Calculations with PBEsol, carried out in Quantum ESPRESSO 7.5, provide the band gaps of the 7 crystals of space group R3 that contain nitrogen listed in the table below. The calculations were performed on crystal structures that had first been relaxed with PBE. The mean atomic mass listed in the table is not a result of the calculations but follows directly from the chemical formula.

| crystal | mean atomic mass (u) | band gap (eV) |
|---|---|---|
| ScAl5N6 | 22 | 3.753 |
| Al5GaN6 | 24 | 3.515 |
| Ti2Ni2N3F3 | 31 | 0.000 |
| Zr3Si3N8 | 34 | 2.373 |
| Hf3Si3N8 | 52 | 2.709 |
| Zr3Sn3N8 | 53 | 0.960 |
| Zr6PC2N | 62 | 0.000 |

- Averaged over the 3 crystals that contain zirconium, the band gap is 1.111 eV. For the others, the mean is 2.494 eV.
- In most cases, a larger band gap is accompanied by a lower mean atomic mass.
- The tendency does not hold for Hf3Si3N8 and Ti2Ni2N3F3. The band gap is 2.709 eV for Hf3Si3N8 and 0.000 eV for Ti2Ni2N3F3, but the mean atomic mass of Hf3Si3N8, 52 u, is higher than the 31 u of Ti2Ni2N3F3.